Films that contain gallium compared by ionisation energy, electron affinity and minimum direct gap

The table below lists the calculated ionisation energy, electron affinity and minimum direct gap of 12 films that contain gallium. All values were obtained with HSE06@PBE in GPAW. The crystal structures used here had been relaxed beforehand with PBE.

| crystal | crystal structure | film | ionisation energy (eV) | electron affinity (eV) | minimum direct gap (eV) |
|---|---|---|---|---|---|
| Ga3Sb2As(110) | – | 13 Å, As at the surface | 4.9 | 4.05 | 0.81 |
| Al2GaSb3(010) | Imm2 | 6.6 Å | 5.0 | 4.42 | 0.95 |
| GaAs(110) | zinc blende | 22.4 Å | 5.2 | 4.12 | 1.12 |
| GaAlN2(11-20) | R-3m | 8.9 Å | 5.6 | 4.13 | 1.44 |
| AlGa3As2P2(010) | Cm | 8.0 Å | 5.7 | 3.79 | 2.28 |
| GaAlP2(100) | P-4m2 | 17.5 Å | 6.0 | 4.09 | 2.33 |
| AlGaS3(001) | C2/m | 13.8 Å | 7.2 | 4.82 | 2.44 |
| Al3Ga2As3P2(100) | Imm2 | 4.0 Å | 6.1 | 3.46 | 2.62 |
| GaN(10-10) | wurtzite | 11.2 Å | 6.5 | 3.89 | 2.65 |
| AgGaS2(110) | I-42d | 6.1 Å | 6.8 | 3.87 | 2.94 |
| Al5GaN6(10-10) | P31m | 14.1 Å | 6.8 | 2.61 | 4.16 |
| Al2GaBiO6(0001) | – | 9 Å, Bi at the surface | 5.7 | 0.94 | 4.76 |

Of all entries, Ga3Sb2As(110) shows the smallest minimum direct gap, 0.81 eV, and Al2GaBiO6(0001) the largest, 4.76 eV. When the crystals are compared pairwise, the one with the higher ionisation energy mostly has the larger minimum direct gap too. Against this trend, AlGaS3(001) has a higher ionisation energy than Al2GaBiO6(0001) (7.2 eV versus 5.7 eV), and still the minimum direct gap of AlGaS3(001) is smaller: 2.44 eV against 4.76 eV.